This table lists the ionisation energy, electron affinity and minimum direct gap of 17 films with (11-20) faces. All values were calculated with HSE06 in VASP. Before these calculations, all structures had been relaxed with PBE.

| crystal | crystal structure | film | ionisation energy (eV) | electron affinity (eV) | minimum direct gap (eV) |
|---|---|---|---|---|---|
| Na3BrCl2(11-20) | P-6m2 | 4.0 Å | 7.878 | 1.9 | 6.044 |
| Al2PN(11-20) | R3m | 3.5 Å | 6.465 | 2.9 | 3.732 |
| AlP(11-20) | wurtzite | 11.7 Å | 6.256 | 3.7 | 2.603 |
| Mg2ZnCdO4(11-20) | R3m | 4.7 Å | 6.177 | 3.7 | 2.443 |
| In2AsP(11-20) | R3m | 4.3 Å | 5.659 | 3.3 | 2.364 |
| LiGaSe2(11-20) | – | 8 Å, Se at the surface | 6.400 | 4.1 | 2.282 |
| Cd2HgSeS2(11-20) | P3m1 | 6.4 Å | 6.268 | 4.1 | 2.190 |
| Si3GeSn2(11-20) | P3m1 | 6.3 Å, H-capped | 5.212 | 3.1 | 2.132 |
| HgCdSe2(11-20) | P3m1 | 6.6 Å | 6.257 | 4.1 | 2.131 |
| GaAlAs2(11-20) | R3m | 8.1 Å | 5.586 | 3.8 | 2.121 |
| Pb2TeSe(11-20) | R-3m | 4.5 Å | 5.228 | 3.3 | 1.977 |
| GaInSb2(11-20) | R3m | 4.5 Å | 5.245 | 3.6 | 1.886 |
| HgCdTe2(11-20) | R3m | 7.1 Å | 5.582 | 3.9 | 1.661 |
| GeSnTeSe(11-20) | R3m | 4.2 Å | 5.249 | 3.7 | 1.657 |
| AlIn2P3(11-20) | P3m1 | 6.2 Å | 5.856 | 4.5 | 1.501 |
| GaIn2SbAs2(11-20) | P3m1 | 8.8 Å | 5.196 | 3.8 | 1.394 |
| In2SbAs(11-20) | R3m | 9.1 Å | 5.090 | 3.9 | 1.216 |

Across the table, a higher ionisation energy tends to go with a larger minimum direct gap. AlIn2P3(11-20) and Si3GeSn2(11-20) go against this tendency. AlIn2P3(11-20) has the higher ionisation energy of the two (5.856 eV against 5.212 eV), yet its minimum direct gap (1.501 eV) is smaller than that of Si3GeSn2(11-20) (2.132 eV).

Na3BrCl2(11-20) has the largest minimum direct gap in the table, at 6.044 eV. The smallest minimum direct gap belongs to In2SbAs(11-20), at 1.216 eV. If you separate the 3 crystals that contain antimony from the others, their mean minimum direct gap is 1.499 eV, against 2.488 eV for the remainder.